Minimum direct gaps in crystals that contain selenium

The values in the following table are the minimum direct gaps of 9 crystals that contain selenium. I obtained them from r2SCAN+rVV10 calculations carried out in VASP. The structures used here had been relaxed beforehand with r2SCAN+D3(BJ), not with the method of the calculations themselves. Mean atomic masses are taken from the formula of each crystal. They are not calculated results.

| crystal | structure | mean atomic mass (u) | minimum direct gap (eV) |
|---|---|---|---|
| Mo4SeS7 | Cm | 57.3 | 1.543 |
| Mo2SeS3 | P-3m1 | 61.2 | 1.033 |
| MoSeS | C2/m | 69.0 | 1.568 |
| Mo2Se3S | P3m1 | 76.8 | 1.222 |
| ZrSe3 | P2_1/m | 82.0 | 0.889 |
| In4Se3S | P3m1 | 91.0 | 0.865 |
| ZrHf2TiSe8 | P2 | 94.0 | 0.530 |
| ZrHfSe4 | P2/m | 97.6 | 0.852 |
| ZnHgSe2 | P-3m1 | 106.0 | 0.684 |

Where one crystal has a higher mean atomic mass than another, its minimum direct gap is usually smaller. The minimum direct gap of MoSeS is larger than that of Mo4SeS7 (1.568 eV against 1.543 eV), even though MoSeS has the higher mean atomic mass (69.0 u against 57.3 u).

No crystal here exceeds the minimum direct gap of MoSeS, which is 1.568 eV, and none falls below that of ZrHf2TiSe8, which is 0.530 eV. Taking only the 4 crystals that contain molybdenum, I get a mean minimum direct gap of 1.341 eV. For the rest the mean is 0.764 eV.